**Maximum shift of a host atom, defect formation energy and gap between filled and empty levels for a set of point defects in crystals that contain sulfur**

Listed below are the maximum shift of a host atom, defect formation energy and gap between filled and empty levels of 12 point defects in crystals that contain sulfur. All values were obtained from calculations with r2SCAN+D3(BJ)-ATM in the unnamed plane-wave code.

```
crystal,crystal structure,defect,max. shift of a host atom (Å),defect formation energy (eV),gap between filled and empty levels (eV)
In5AgSe4S4,P-42m,"Cu interstitial, cell of 29 atoms",3.901,0.664,0.0
Zr2Sn2SeS7,Cm,"Sn-on-S antisite (site 2 of 5), cell of 24 atoms",0.404,1.460,0.0
Hf5Se9S,P3m1,"Se vacancy (site 3 of 9), cell of 44 atoms",0.352,4.107,0.0
Ga4In2SeS5,–,"Ga vacancy (site 3 of 4), sheet, cell of 35 atoms",1.145,3.035,0.0
CdS,zinc blende,"H interstitial, cell of 33 atoms",0.371,2.077,0.0
Ga2Ag2Te3S,C2,"Ga vacancy, cell of 31 atoms",0.338,2.943,0.0
Mo2SeS3,Pm,"Mo vacancy (next to 4 S and 2 Se), cell of 35 atoms",0.158,6.994,0.2
Ga3InSeS3,P3m1,"Se vacancy, cell of 31 atoms",0.186,3.034,0.5
Zn2Cd3Te3S2,R3m,"S-on-Te antisite (next to 4 Cd), cell of 30 atoms",0.426,-0.915,0.6
In4SeS5,C2,"S-on-Se antisite, cell of 40 atoms",0.103,-0.323,0.8
GaInSeS,P3m1,"Se-on-S antisite (next to 3 In), cell of 32 atoms",0.030,0.268,1.1
ZnS,wurtzite,"S vacancy, cell of 35 atoms",0.549,4.270,2.5
```

Within this table, the gap between filled and empty levels gives no clear indication of the defect formation energy. In this set, the defect formation energy is highest for the Mo vacancy in Mo2SeS3 and lowest for the S-on-Te antisite in Zn2Cd3Te3S2, with values of 6.994 eV and -0.915 eV. All defects were treated as neutral. Their energies are given for atoms exchanged with the pure elements.